**Computed outward shift of the neighbours and maximum shift of a host atom of selected silicon vacancies in crystals that contain germanium**

Listed below are the calculated outward shift of the neighbours and maximum shift of a host atom of 9 silicon vacancies in crystals that contain germanium. The calculations were done with Tersoff in LAMMPS.

| crystal | crystal structure | defect | mean outward shift of neighbours (Å) | max. shift of a host atom (Å) |
|---|---|---|---|---|
| Si9Ge | R3m | Si vacancy (site 5 of 9), cell of 39 atoms | 0.172 | 0.18 |
| Si5Ge3 | Amm2 | Si vacancy (next to 2 Ge and 2 Si), cell of 31 atoms | 0.190 | 0.23 |
| Si5Ge | I-4m2 | Si vacancy (site 1 of 3), cell of 29 atoms | 0.246 | 0.25 |
| Si3Ge2 | Imm2 | Si vacancy (site 1 of 6), cell of 29 atoms | 0.233 | 0.25 |
| Si2Ge | P3m1 | Si vacancy (site 1 of 8), cell of 47 atoms | 0.140 | 0.26 |
| Si15Ge | Cm | Si vacancy (site 8 of 15), cell of 47 atoms | -0.007 | 0.64 |
| Si7Ge5 | Cm | Si vacancy (site 7 of 7), cell of 23 atoms | 0.182 | 0.84 |
| SiGe | P6_3mc | Si vacancy (site 1 of 2), cell of 31 atoms | -0.594 | 2.44 |
| Si3Ge | R3m | Si vacancy (next to 4 Si), cell of 27 atoms | -0.623 | 2.51 |

In most cases, a larger outward shift of the neighbours goes together with a smaller maximum shift of a host atom. A comparison of the Si vacancy in Si5Ge with the Si vacancy in Si9Ge runs against this tendency: the Si vacancy in Si5Ge has a larger outward shift of the neighbours (0.246 Å against 0.172 Å), and yet its maximum shift of a host atom, 0.25 Å, is larger than the 0.18 Å of the Si vacancy in Si9Ge. Here, too, the tendency does not hold for the Si vacancy in Si7Ge5 compared with the Si vacancy in Si2Ge. With 0.182 Å, the Si vacancy in Si7Ge5 has the larger outward shift of the neighbours of the two (against 0.140 Å for the Si vacancy in Si2Ge), but its maximum shift of a host atom, 0.84 Å, is larger than that of the Si vacancy in Si2Ge, 0.26 Å. The largest maximum shift of a host atom in the table belongs to the Si vacancy in Si3Ge, with 2.51 Å, and the smallest maximum shift of a host atom to the Si vacancy in Si9Ge, with 0.18 Å.